This table gives calculated values of the mean nearest-neighbour distance, Debye temperature, longitudinal speed of sound and Young's modulus for 8 crystals of space group Immm, with every calculation done in MACE 0.3.16 at the MACE-MPA-0 level.

```
crystal	mean nearest-neighbour distance (Å)	elastic Debye temperature (K)	longitudinal speed of sound (km/s)	Young's modulus (GPa)
Y3Sb2P	2.95	304.59	4.8	104.84
CdPb2Se2S	2.88	187.48	3.2	54.71
Ca2MgS3	2.72	466.97	6.6	98.27
TaNb2Al9	2.67	609.59	7.6	281.43
Ni5Pd2	2.51	407.47	5.5	205.22
Sc3S2N	2.39	567.23	7.1	170.16
Sr3Ni2O5	2.16	410.67	5.2	119.89
Mg4ZnO5	2.12	758.81	8.3	245.84
```

Crystals with a larger mean nearest-neighbour distance tend to have a lower Debye temperature, although this is a general tendency and not a strict rule. An example that breaks the trend is TaNb2Al9, whose mean nearest-neighbour distance of 2.67 Å is larger than the 2.16 Å of Sr3Ni2O5, but whose Debye temperature of 609.59 K is higher than the 410.67 K of Sr3Ni2O5.